Calculated values of ionisation energy, electron affinity and minimum direct gap for 9 films with (11-20) faces follow. Method: TPSS. Program: VASP 6.6.1. Before these calculations, each structure was relaxed with PBEsol.

| crystal | crystal structure | film | ionisation energy (eV) | electron affinity (eV) | minimum direct gap (eV) |
|---|---|---|---|---|---|
| K2PtC2(11-20) | – | 10 Å, K at the surface | 2.12 | 1.5 | 0.64 |
| SrMg2Bi2(11-20) | P-3m1 | 9.6 Å | 4.00 | 3.1 | 0.86 |
| MgCd2S3(11-20) | P3m1 | 6.1 Å | 5.99 | 3.6 | 2.42 |
| CsKPtC2(11-20) | – | 10 Å, Cs at the surface | 1.74 | 0.9 | 0.92 |
| GaAlP2(11-20) | P3m1 | 7.7 Å | 5.74 | 3.9 | 1.92 |
| AlGaO3(11-20) | R3m | 9.2 Å | 6.77 | 4.3 | 2.54 |
| KNaPtC2(11-20) | – | 10 Å, Na at the surface | 3.08 | 2.8 | 0.31 |
| Cd3TeSe2(11-20) | P3m1 | 8.8 Å | 5.55 | 4.0 | 1.53 |
| Zn2SeS(11-20) | R3m | 5.8 Å | 5.82 | 3.6 | 2.44 |

The largest minimum direct gap belongs to AlGaO3(11-20) (2.54 eV), the smallest minimum direct gap to KNaPtC2(11-20) (0.31 eV). Ionisation energy and minimum direct gap tend to rise together: a higher ionisation energy mostly means a larger minimum direct gap. Against this, KNaPtC2(11-20) has a higher ionisation energy than CsKPtC2(11-20) (3.08 eV against 1.74 eV) but a smaller minimum direct gap (0.31 eV against 0.92 eV). Mean minimum direct gap: 0.62 eV for the 3 crystals that contain potassium, 1.95 eV for the rest.